Using GPAW with PW91, we calculated the volume per atom, density of states near the Fermi level and density of 9 crystals of two elements. Here are the numbers.

| crystal | volume per atom (Å³) | DOS within 0.2 eV of the Fermi level (states/eV per atom) | density (g/cm³) |
|---|---|---|---|
| InN (rock salt) | 12.9 | 0.01 | 8.259 |
| ReB2 (P6_3/mmc) | 9.2 | 0.22 | 12.538 |
| SiSn (P-3m1) | 27.5 | 0.29 | 4.432 |
| Cu3Pt (Cu3Au type) | 13.1 | 0.41 | 12.270 |
| Pt2Si3 (P-3m1) | 16.4 | 0.45 | 9.579 |
| InSi (I-4m2) | 21.6 | 0.50 | 5.488 |
| Si3Sn (Fm-3m) | 18.4 | 0.55 | 4.583 |
| HfNi2 (cubic Laves) | 13.9 | 0.64 | 11.819 |
| IrRu (P4/mmm) | 14.1 | 0.95 | 17.235 |

As a rule of thumb for this table, the larger the volume per atom, the lower the density, although the trend is not strict. One exception is IrRu compared with InN: IrRu has the larger volume per atom of the two (14.1 Å³ against 12.9 Å³), yet its density is higher (17.235 g/cm³ against 8.259 g/cm³). Although each atom in IrRu takes up more room than in InN, IrRu is denser, because its mean atomic mass is higher: 146.64 u compared with 64.41 u. The mean volume per atom is 21.0 Å³ for the group of 4 crystals that contain silicon, against 12.6 Å³ outside that group. HfNi2 and IrRu have nearly the same volume per atom (13.9 Å³ and 14.1 Å³), but clearly different densities: 11.819 g/cm³ for HfNi2 and 17.235 g/cm³ for IrRu.